# Computed band gap and surface energy of films with (010) faces

Listed here are 9 films with (010) faces with their band gap and surface energy. These are calculated values, obtained with r2SCAN in VASP, not measurements.

\begin{tabular}{lrrrr}
\hline
crystal & crystal structure & film & band gap (eV) & surface energy (J/m²) \\
\hline
Lu2Se3(010) & Immm & 8.3 Å & 1.9 & 0.48 \\
Ta2O5(010) & Pmmn & 6.5 Å & 2.4 & 0.83 \\
Ni3Sn3Bi(010) & Cm & 4.1 Å & 0.0 & 0.90 \\
PdSnS(010) & Pca2\_1 & 6.1 Å & 0.0 & 0.99 \\
Sc2InN3(010) & Immm & 6.9 Å & 1.5 & 1.17 \\
TaNbP2(010) & Pc & 4.7 Å & 0.0 & 2.12 \\
TiAl5Ru6(010) & Cmmm & 12.7 Å & 0.0 & 2.43 \\
Lu2AlGaB8(010) & Amm2 & 13.8 Å & 0.0 & 2.83 \\
Nb4CN(010) & P2\_1/m & 4.7 Å & 0.0 & 2.90 \\
\hline
\end{tabular}

Broadly, the band gap moves against the surface energy: a higher surface energy mostly goes with a smaller band gap. Compare Sc2InN3(010) with Ni3Sn3Bi(010): the surface energy of Sc2InN3(010) is higher (1.17 J/m² against 0.90 J/m²), while its band gap is larger (1.5 eV against 0.0 eV). This runs against the tendency. The surface energy ranges from 0.48 J/m² for Lu2Se3(010) to 2.90 J/m² for Nb4CN(010).